The following table collects maximum shift of a host atom, outward shift of the neighbours and maximum gap near the Fermi level for 13 sulfur vacancies in crystals that contain sulfur. These are calculated values, obtained with PBE using VASP 6.6.1.

```
crystal    crystal structure                                                                  defect  max. shift of a host atom (Å)  mean outward shift of neighbours (Å)  max. gap near the Fermi level (eV)
Rb4TeS                  R-3m                                             S vacancy, cell of 23 atoms                          0.197                                  0.16                                1.18
Zr2TiSnS8               C2/m                     S vacancy (next to 1 Sn and 2 Zr), cell of 23 atoms                          0.453                                  0.11                                0.60
ZnIn2S4               spinel                                             S vacancy, cell of 27 atoms                          1.302                                  0.03                                0.72
Sr2SeS                P4/nmm                               S vacancy (site 1 of 2), cell of 31 atoms                          0.031                                  0.01                                1.27
LiAl5S8                F-43m                              S vacancy (next to 4 Al), cell of 27 atoms                          0.475                                  0.00                                1.12
Mg3CdS4                Pm-3m                              S vacancy (next to 6 Mg), cell of 31 atoms                          0.019                                  0.00                                0.31
Zn3TeSeS                P3m1  S vacancy, +0.75% biaxial strain in the (0001) plane, cell of 23 atoms                          0.737                                 -0.01                                0.66
WTeS                       –                                      S vacancy, sheet, cell of 35 atoms                          0.089                                 -0.03                                0.82
Zn4TeSeS2                R3m                               S vacancy (site 2 of 2), cell of 31 atoms                          0.685                                 -0.03                                0.51
MoSBr                  F-43m                                             S vacancy, cell of 23 atoms                          0.101                                 -0.07                                0.77
NaS                    P-62m                               S vacancy (site 2 of 2), cell of 35 atoms                          0.355                                 -0.17                                1.17
ZnHgSeS                  R3m                                             S vacancy, cell of 27 atoms                          0.647                                 -0.32                                1.16
SiS2                   I-42d                                             S vacancy, cell of 23 atoms                          0.520                                 -0.35                                2.66
```

If we compare the maximum gap near the Fermi level with the outward shift of the neighbours, no clear pattern appears in this set of crystals. Of all the crystals listed, the S vacancy in SiS2 has the largest maximum gap near the Fermi level, at 2.66 eV. The smallest maximum gap near the Fermi level belongs to the S vacancy in Mg3CdS4, at 0.31 eV.